## The formation energies of crystals that contain titanium

Calculations with PBEsol in Quantum ESPRESSO 7.5 give the formation energies of the 14 crystals that contain titanium collected in the table. The mean atomic mass needs no calculation of this kind, since it follows from the formula alone. The calculations leave open whether each of these crystals can be made, and some of them have so far existed only on paper.

| crystal | formation energy (eV/atom) | mean atomic mass (u) |
|---|---|---|
| TiW6 (C2/m) | -0.0684 | 164.4 |
| ScTi2Ru3 (P-3m1) | -0.6871 | 74.0 |
| TiW3C2 (P6_3/mmc) | 0.1019 | 103.9 |
| Hf2TiVO8 (P-4m2) | -3.0522 | 48.6 |
| ZrTiNbN3 (P3m1) | -1.6944 | 45.7 |
| TiCr2 (P6_3/mmc) | -0.0987 | 50.6 |
| HfTiNiSi2 (I-4m2) | -0.5806 | 68.2 |
| Ti3Ta5C4 (P3m1) | -0.5816 | 91.4 |
| Ti2SnBrN3 (P4/mmm) | -0.7677 | 48.1 |
| TiSiO4 (P2_1/c) | -2.9046 | 23.3 |
| Hf2Ti5N7 (Immm) | -1.9305 | 49.6 |
| Ti2TaC2 (P6_3/mmc) | -0.7059 | 60.1 |
| HfTiNbN3 (Cmcm) | -1.6977 | 60.2 |
| TiNb3N4 (Imm2) | -1.4388 | 47.8 |

Looking down the column for formation energy, we find the highest value for TiW3C2 (0.1019 eV/atom) and the lowest for Hf2TiVO8 (-3.0522 eV/atom). As a rule, though not always, the crystals whose mean atomic mass is higher are also those whose formation energy is higher. Compare ScTi2Ru3 with TiCr2. The mean atomic mass of ScTi2Ru3 is 74.0 u, that of TiCr2 50.6 u, and yet the formation energy of ScTi2Ru3 (-0.6871 eV/atom) is lower than that of TiCr2 (-0.0987 eV/atom). The mean atomic mass of Hf2TiVO8 (48.6 u) is close to that of Ti2SnBrN3 (48.1 u). Their formation energy, however, differs clearly: -3.0522 eV/atom against -0.7677 eV/atom. Dividing the table into the 3 crystals that contain carbon and those that do not gives mean formation energy values of -0.3952 eV/atom and -1.3564 eV/atom respectively.